I calculated the volume per atom and band gap of 18 crystals that contain fluorine with PBEsol, using GPAW, and the values are collected in the table below.

| crystal | structure | volume per atom (Å³) | band gap (eV) |
|---|---|---|---|
| Ca4H3F5 | P-43m | 13.2 | 4.7 |
| CaHF | half-Heusler | 13.1 | 4.5 |
| AlGa3F12 | Im-3m | 13.5 | 4.4 |
| Cs2InTlF6 | Fm-3m | 20.8 | 3.8 |
| In2SnF6 | Fm-3m | 17.5 | 3.1 |
| NaTlF2 | R-3m | 16.2 | 2.4 |
| ZnCd2Br4F2 | Immm | 27.0 | 1.7 |
| ZnCd2Br4F2 | Pmmm | 28.1 | 1.6 |
| CsSnF3 | cubic perovskite | 20.8 | 1.3 |
| MnInF4 | P-43m | 18.0 | 0.6 |
| CoF2 | P4_2/mnm | 11.4 | 0.2 |
| Ba2Hf2P3F3 | P-6m2 | 21.9 | 0.0 |
| KFeF3 | P4/mmm | 13.7 | 0.0 |
| CdSnH3F3 | Pmmm | 16.7 | 0.0 |
| CuRhF8 | Imm2 | 12.9 | 0.0 |
| Cs2MnTlF6 | Fm-3m | 19.0 | 0.0 |
| Hg2AsF | P3m1 | 22.8 | 0.0 |
| KCrF3 | cubic perovskite | 14.0 | 0.0 |

Band gap and volume per atom don't seem to be connected here in any obvious way. If I take only the 3 crystals that contain hydrogen, the band gap averages 3.1 eV. The others average 1.3 eV.